We calculated the elastic constants C44 of 11 crystals of space group P3m1. The method was PBE+D3(BJ), and the runs were done in the unnamed code. Keep in mind that the mean atomic mass is not computed. It is fixed by the formula.

```
crystal    C44 (GPa)  mean atomic mass (u)
Hf2Se3S        13.41                 104.3
Ga3InSeS3       9.33                  62.4
ScInGeS        18.79                  66.1
Ge3SeS5        10.94                  50.8
AlGaTe2        10.20                  88.0
NbMoSe2S2      10.42                  68.5
PtSnS4         12.50                  73.7
In2TeS         10.02                  97.3
Ga4Se3S         9.13                  68.5
AgSbI4          0.82                 122.9
ZrSnSe2S2       8.84                  72.0
```

In the table, ScInGeS has the highest elastic constant C44. That value is 18.79 GPa. At the other end sits AgSbI4, with 0.82 GPa. For these crystals, the elastic constant C44 and the mean atomic mass show no clear link.

We should keep in mind that not all of these crystals may be makeable. Calculations of this kind cannot show that. Some exist only on paper.